Formation energy, Poisson's ratio, shear modulus and mean nearest-neighbour distance of crystals of four elements: calculated values

Listed below are 16 crystals of four elements with their formation energy, Poisson's ratio, shear modulus and mean nearest-neighbour distance. These are calculated values, obtained with LDA in SIESTA.

| crystal | structure | formation energy (eV/atom) | Poisson's ratio | shear modulus (GPa) | mean nearest-neighbour distance (Å) |
|---|---|---|---|---|---|
| MgPbTeSe | R3m | -0.76 | 0.28 | 29.2 | 2.90 |
| MgCdHgTe3 | P3m1 | -0.41 | 0.37 | 12.9 | 2.78 |
| SiPbBiSb | R3m | 0.24 | 0.35 | 14.9 | 2.72 |
| ZnCdHgTe3 | P3m1 | -0.17 | 0.36 | 17.2 | 2.68 |
| AlIn2Sb2P | I-4m2 | -0.13 | 0.28 | 28.4 | 2.62 |
| MgCdHgSe3 | P3m1 | -0.67 | 0.39 | 13.1 | 2.59 |
| Cd2HgSeS2 | P3m1 | -0.53 | 0.40 | 14.1 | 2.52 |
| KMgHBr2 | Pmmm | -1.49 | 0.26 | 19.7 | 2.50 |
| MgCdHgS3 | P3m1 | -0.87 | 0.39 | 15.9 | 2.47 |
| Zn5Hg2TeS6 | R3m | -0.59 | 0.37 | 21.7 | 2.37 |
| LiAgPbN2 | P-4m2 | 0.34 | 0.33 | 35.3 | 2.26 |
| Cs2NbSbO6 | Fm-3m | -2.24 | 0.21 | 122.6 | 2.19 |
| Ba2BiAsO6 | Fm-3m | -2.32 | 0.29 | 72.5 | 2.13 |
| Sr2TiIrO6 | P4/mmm | -2.94 | 0.29 | 104.2 | 2.09 |
| Ba2NaBrO6 | Fm-3m | -1.90 | 0.24 | 65.2 | 2.06 |
| Na2SbPN4 | I-4 | -0.60 | 0.28 | 49.6 | 1.88 |

There is a general tendency for the Poisson's ratio to be lower where the shear modulus is higher. This does not hold for Ba2BiAsO6 and KMgHBr2. The shear modulus of Ba2BiAsO6 is higher, at 72.5 GPa against 19.7 GPa, but its Poisson's ratio is higher, at 0.29 against 0.26. Of the crystals in the table, 6 contain mercury. Their mean Poisson's ratio is 0.38, while that of the others is 0.28. The highest Poisson's ratio belongs to Cd2HgSeS2 (0.40), and the lowest Poisson's ratio to Cs2NbSbO6 (0.21).